Table of lattice parameter a and elastic constant C12 for crystals of space group P2_13

This table collects our PBEsol results for the lattice parameter a and elastic constant C12 of 11 crystals of space group P2_13. We run all calculations in VASP 6.6.1.

| crystal | a (Å) | C12 (GPa) |
|---|---|---|
| CoSbS | 5.75 | 58.20 |
| AlPt | 4.87 | 144.78 |
| IrSi | 4.73 | 212.78 |
| RuSi | 4.69 | 182.01 |
| TiSO | 5.37 | 109.70 |
| PdSbS | 6.16 | 72.19 |
| ZrSO | 5.68 | 110.19 |
| ReSi | 4.76 | 235.19 |
| SnSO | 5.73 | 95.37 |
| IrSbSe | 6.19 | 77.23 |
| CoAsS | 5.50 | 56.68 |

In most cases, a higher elastic constant C12 goes with a smaller lattice parameter a. IrSbSe and CoAsS go against this tendency. The elastic constant C12 of IrSbSe is higher (77.23 GPa against 56.68 GPa), yet its lattice parameter a is larger (6.19 Å against 5.50 Å). Of all entries, ReSi shows the highest elastic constant C12 (235.19 GPa) and CoAsS the lowest elastic constant C12 (56.68 GPa). For the remaining crystals the mean elastic constant C12 is 90.54 GPa, while for the 3 that contain silicon it is 209.99 GPa.